A survey of crystals of two elements by calculated bulk modulus, density and volume per atom

The table below collects the calculated bulk modulus, density and volume per atom of 13 crystals of two elements, obtained with PBE in the unnamed plane-wave code.

```
crystal              bulk modulus (GPa)  density (g/cm³)  volume per atom (Å³)
Be2C (antifluorite)                 202             2.46                  6.76
MoN2 (P4/mbm)                       336             7.97                  8.61
CrO2 (P4_2/mnm)                     231             4.84                  9.61
MgH2 (rutile)                        48             1.42                 10.25
TaC (rock salt)                     324            14.29                 11.21
ZnF2 (rutile)                        93             4.69                 12.20
SnO2 (P4_2/mnm)                     168             6.63                 12.58
CoSi2 (fluorite)                    179             4.97                 12.83
NiGe (Pnma)                         133             7.94                 13.73
TiSi2 (Fddd)                        140             4.06                 14.16
TiSi2 (Cmcm)                        126             4.01                 14.35
Na2S (antifluorite)                  28             1.83                 23.61
NaBr (rock salt)                     19             3.11                 27.49
```

Crystals with a larger volume per atom mostly have a lower bulk modulus. Against this tendency, CoSi2 has a larger volume per atom than MgH2 (12.83 Å³ against 10.25 Å³) but a higher bulk modulus (179 GPa against 48 GPa). With 336 GPa, MoN2 has the highest bulk modulus in the table, and NaBr has the lowest, at 19 GPa.